Table of density of states near the Fermi level, change in volume per atom and distance to the site's neighbours for point defects in crystals that contain nitrogen

The following density of states near the Fermi level, change in volume per atom and distance to the site's neighbours of 10 point defects in crystals that contain nitrogen come from calculations I ran in Quantum ESPRESSO 7.5 with PBEsol.

| crystal | crystal structure | defect | DOS within 0.4 eV of the Fermi level (states/eV per atom) | change in volume (%) | mean distance to neighbours (Å) |
|---|---|---|---|---|---|
| ZrHf3CN3 | R3m | Se-doped, cell of 32 atoms | 0.284 | 3.406 | 2.49 |
| ZrHf3N4 | Pm-3m | S-doped, cell of 32 atoms | 0.305 | 2.999 | 2.44 |
| ZrN | rock salt | P-doped, cell of 32 atoms | 0.318 | 3.258 | 2.43 |
| ZrHf4N5 | I4/mmm | 20% O | 0.323 | -0.213 | 2.26 |
| Ti2CN | R-3m | F-doped, cell of 28 atoms | 0.326 | 1.469 | 2.28 |
| ZrNbN2 | Pmma | 6.25% O | 0.382 | 0.092 | 2.27 |
| TiN | rock salt | Cl-doped, cell of 32 atoms | 0.397 | 4.035 | 2.36 |
| Nb3VC2N2 | P3m1 | 12.5% Cl | 0.416 | 2.199 | 2.32 |
| VN | NiAs type | 25% O | 0.533 | 1.326 | 2.09 |
| CrWN2 | Pmm2 | 25% Nb, −1.6% biaxial strain in the (001) plane | 0.565 | 0.410 | 2.13 |

Where the distance to the site's neighbours is larger, the density of states near the Fermi level tends to be lower. The tendency does not hold for Cl-doped TiN and ZrHf4N5 with 20% O. Although Cl-doped TiN has the larger distance to the site's neighbours, 2.36 Å compared with 2.26 Å, its density of states near the Fermi level of 0.397 states/eV per atom is higher than the 0.323 states/eV per atom of ZrHf4N5 with 20% O. Mean density of states near the Fermi level: 0.322 states/eV per atom for the 5 crystals that contain zirconium, 0.447 states/eV per atom for the rest.